Computed density of states near the Fermi level, change in volume per atom and distance to the site's neighbours for point defects in crystals that contain gold

For this sheet I ran r2SCAN calculations in VASP on 10 point defects in crystals that contain gold. The table gives the resulting density of states near the Fermi level, change in volume per atom and distance to the site's neighbours.

```
crystal    crystal structure                      defect  DOS within 0.4 eV of the Fermi level (states/eV per atom)  change in volume (%)  mean distance to neighbours (Å)
Li2GaAu                F-43m  Zn-doped, cell of 32 atoms                                                      0.285                  0.01                             2.68
InAu3                   Pmmn                      25% Cd                                                      0.297                 -0.54                             2.96
In3Au4Sn3               P3m1                      25% Pt                                                      0.333                 -2.69                             2.78
ThAl2Au2              P4/nmm                      10% La                                                      0.413                  0.31                             3.39
Cu5AuSn2                Amm2                      25% As                                                      0.272                 -1.77                             2.77
Cu3Au             Cu3Au type  Ag-doped, cell of 32 atoms                                                      0.281                  1.44                             2.71
Cu2AuSn                 Amm2                    6.25% Li                                                      0.281                 -0.26                             2.80
InAuPd2Sn               P3m1  Cd-doped, cell of 30 atoms                                                      0.356                  1.74                             2.92
ThAu                    Cmcm  Hf-doped, cell of 24 atoms                                                      0.932                 -2.07                             2.92
LuInAu2              Heusler  Mg-doped, cell of 32 atoms                                                      0.375                 -0.36                             2.86
```

Crystals with a higher density of states near the Fermi level mostly have a larger distance to the site's neighbours as well. One counterexample is Mg-doped LuInAu2 compared with InAu3 with 25% Cd. Its density of states near the Fermi level is higher (0.375 states/eV per atom versus 0.297 states/eV per atom), while its distance to the site's neighbours is smaller (2.86 Å versus 2.96 Å). I find the highest density of states near the Fermi level for Hf-doped ThAu (0.932 states/eV per atom) and the lowest for Cu5AuSn2 with 25% As (0.272 states/eV per atom).